Calculated surface energy and mean nearest-neighbour distance of films that contain oxygen

For 9 films that contain oxygen, the surface energy and mean nearest-neighbour distance below were calculated with rigid-ion Morse using LAMMPS.

```
crystal        crystal structure    film  surface energy (J/m²)  mean nearest-neighbour distance (Å)
CaTiO3(100)                 Pnma  10.9 Å                    1.7                               1.9848
Mg3Zn2O5(110)             I4/mmm   4.2 Å                    1.1                               2.0880
ZrO2(001)               I4_1/amd  16.2 Å                    1.7                               2.0884
Al2O3(0001)                 R-3c   8.6 Å                    2.7                               1.7508
GeO2(110)                 rutile  12.7 Å                    1.9                               1.8310
TiSnO4(110)               I4_1md   4.7 Å                    1.9                               1.8701
SnSiO4(010)                 Cmmm  13.0 Å                    1.9                               1.8219
MgO(110)             zinc blende   6.4 Å                    1.3                               1.9333
SnO2(100)                   Pbcn   4.8 Å                    2.6                               1.9535
```

The surface energy ranges from 1.1 J/m² for Mg3Zn2O5(110) to 2.7 J/m² for Al2O3(0001). The surface energy mostly falls as the mean nearest-neighbour distance rises, being lower in crystals whose mean nearest-neighbour distance is larger. The tendency fails for SnO2(100) compared with GeO2(110): mean nearest-neighbour distance 1.9535 Å against 1.8310 Å, yet surface energy 2.6 J/m² against 1.9 J/m², so its surface energy is higher despite its larger mean nearest-neighbour distance.